Calculated volume per atom and density for crystals of space group C2/m

Table lists 11 crystals of space group C2/m with volume per atom and density, calculated with MACE-MPA-0 in MACE 0.3.16. Note on mean atomic mass: derived from the formula only.

```
crystal,volume per atom (Å³),density (g/cm³),mean atomic mass (u)
Co4NiPdGe2O8,11.02,6.35,42.13
Zn13Fe,14.52,7.40,64.70
CoNi4,10.95,8.91,58.74
Co8BC3,9.21,7.79,43.19
Na,36.49,1.05,22.99
Zn6Se5S,18.79,6.03,68.27
CoGe,13.22,8.26,65.78
Hf5C2N3,11.90,13.37,95.85
NiCu3,11.70,8.85,62.33
BaLa2Cl8,27.79,3.80,63.52
NbO2,14.04,4.92,41.63
```

Where the volume per atom is larger, the density is mostly lower. Counterexample: volume per atom of Hf5C2N3 is larger than that of Co8BC3 (11.90 Å³, 9.21 Å³), yet the density of Hf5C2N3 is higher (13.37 g/cm³, 7.79 g/cm³).

Although Hf5C2N3 has more volume per atom than Co8BC3, it is denser, because its atoms are heavier on average (95.85 u against 43.19 u). CoGe and Co4NiPdGe2O8 also go against the trend: CoGe has the larger volume per atom (13.22 Å³ vs. 11.02 Å³), but its density is higher (8.26 g/cm³ vs. 6.35 g/cm³). For CoGe the volume per atom is larger than for Co4NiPdGe2O8, yet CoGe has the higher density. Its atoms weigh 65.78 u on average, those of Co4NiPdGe2O8 42.13 u. Range of density: from 1.05 g/cm³ for Na to 13.37 g/cm³ for Hf5C2N3.